## Computed substitution energy, maximum atomic spin moment and maximum gap near the Fermi level for zirconium-doped crystals

What follows are the calculated substitution energy, maximum atomic spin moment and maximum gap near the Fermi level of 14 zirconium-doped crystals. The method was PBEsol, and the program was VASP 6.6.1.

| crystal | crystal structure | defect | substitution energy (eV) | max. spin moment of an atom (μB) | max. gap near the Fermi level (eV) |
|---|---|---|---|---|---|
| LiTaO3 | R3c | Zr-doped, cell of 40 atoms | 1.56 | 0.08 | 3.6 |
| Ta2O5 | Pbam | Zr-doped, cell of 28 atoms | 0.90 | 0.12 | 3.0 |
| LaYTa2O8 | C2 | Zr-doped, cell of 24 atoms | 1.22 | 0.14 | 3.9 |
| YTaO4 | P2/c | Zr-doped, cell of 24 atoms | 1.25 | 0.17 | 3.9 |
| Na3BiO4 | P2/c | Zr-doped, cell of 32 atoms | −5.53 | 0.20 | 2.4 |
| La2TiBiO6 | R3 | Zr-doped, cell of 40 atoms | −0.84 | 0.34 | 1.6 |
| NaNO2 | Imm2 | Zr-doped, cell of 32 atoms | −1.30 | 0.38 | 1.5 |
| KLiNb2O6 | C2 | Zr-doped, cell of 30 atoms | 0.83 | 0.39 | 2.8 |
| V2AlAuO7 | C2 | Zr-doped, cell of 33 atoms | −1.30 | 0.44 | 0.9 |
| AsI3 | – | Zr-doped, sheet, cell of 32 atoms | −2.58 | 0.47 | 2.0 |
| YScF6 | Fm-3m | Zr-doped, cell of 32 atoms | 3.23 | 0.49 | 6.3 |
| Al2O3 | R-3c | Zr-doped, cell of 40 atoms | 3.02 | 0.68 | 5.4 |
| K2V2MnO7 | P-42_1m | Zr-doped, cell of 24 atoms | −0.66 | 4.09 | 0.4 |
| GdTaO4 | P2/c | Zr-doped, cell of 24 atoms | 1.19 | 6.77 | 3.3 |

The maximum atomic spin moment and the maximum gap near the Fermi level do not follow each other in any obvious way. The defects are all neutral. Their energies are given for atoms exchanged with the pure elements.